The Fermi velocity, formation energy and density of states near the Fermi level of 11 crystals that contain mercury were calculated with PBEsol in GPAW, and the results are collected in the following table. No calculation is needed for the mean atomic mass, which follows from the composition given by the formula.

| crystal | mean Fermi velocity (×10⁵ m/s) | formation energy (eV/atom) | mean atomic mass (u) | DOS within 0.2 eV of the Fermi level (states/eV per atom) |
|---|---|---|---|---|
| HgGeBi2 (P3m1) | 4.33 | 0.2676 | 172.79 | 0.486 |
| HgPbTe2 (R-3m) | 6.97 | -0.1905 | 165.75 | 0.342 |
| HgSiBi2 (P3m1) | 4.57 | 0.3625 | 161.66 | 0.514 |
| NaHg3 (Cu3Au type) | 10.26 | -0.2047 | 156.19 | 0.328 |
| FeNiHgPb (P4mm) | 2.80 | 0.3887 | 130.58 | 0.830 |
| HgPbSeS (P4/mmm) | 6.45 | -0.3151 | 129.71 | 0.263 |
| KGaHg2 (F-43m) | 8.75 | -0.0179 | 127.50 | 0.423 |
| Hg2PCl (P3m1) | 3.85 | -0.1580 | 116.90 | 0.160 |
| Zn2HgSn (F-43m) | 11.37 | 0.1994 | 112.52 | 0.381 |
| MgZn2Hg (Heusler) | 13.19 | 0.0187 | 88.91 | 0.322 |
| BeHgS2 (P4/mmm) | 6.64 | -0.0707 | 68.43 | 0.243 |

With 0.830 states/eV per atom, FeNiHgPb has the highest density of states near the Fermi level of all entries, whereas the density of states near the Fermi level of Hg2PCl, 0.160 states/eV per atom, is the lowest. A higher density of states near the Fermi level is, for most entries, accompanied by a higher formation energy. NaHg3 and BeHgS2 run counter to this tendency. With 0.328 states/eV per atom, NaHg3 has a higher density of states near the Fermi level than BeHgS2 with 0.243 states/eV per atom, but a lower formation energy: -0.2047 eV/atom compared with -0.0707 eV/atom.